Using SCAN+rVV10 as implemented in VASP, we obtain the mean nearest-neighbour distance and density of 7 crystals of space group P-4m2 that contain arsenic, shown in the table.

| crystal | mean nearest-neighbour distance (Å) | density (g/cm³) |
|---|---|---|
| GaInAs2 | 2.5098 | 5.50 |
| In2BiAs | 2.7255 | 6.55 |
| Al5GaAs6 | 2.4510 | 3.99 |
| Al3CuAs2Te2 | 2.4904 | 4.63 |
| Al3CuAs2Se2 | 2.4215 | 4.27 |
| In3AsP2 | 2.5642 | 5.08 |
| Al3CuAs2S2 | 2.3492 | 3.67 |

The density mostly increases along with the mean nearest-neighbour distance: a larger mean nearest-neighbour distance usually comes with a higher density. The tendency does not hold for Al5GaAs6 and Al3CuAs2Se2. With a mean nearest-neighbour distance of 2.4510 Å, Al5GaAs6 exceeds Al3CuAs2Se2 (2.4215 Å) in this respect, but its density of 3.99 g/cm³ is lower than that of Al3CuAs2Se2, which is 4.27 g/cm³. The highest density belongs to In2BiAs, with 6.55 g/cm³. At the other end, the density of Al3CuAs2S2 is lowest, with 3.67 g/cm³.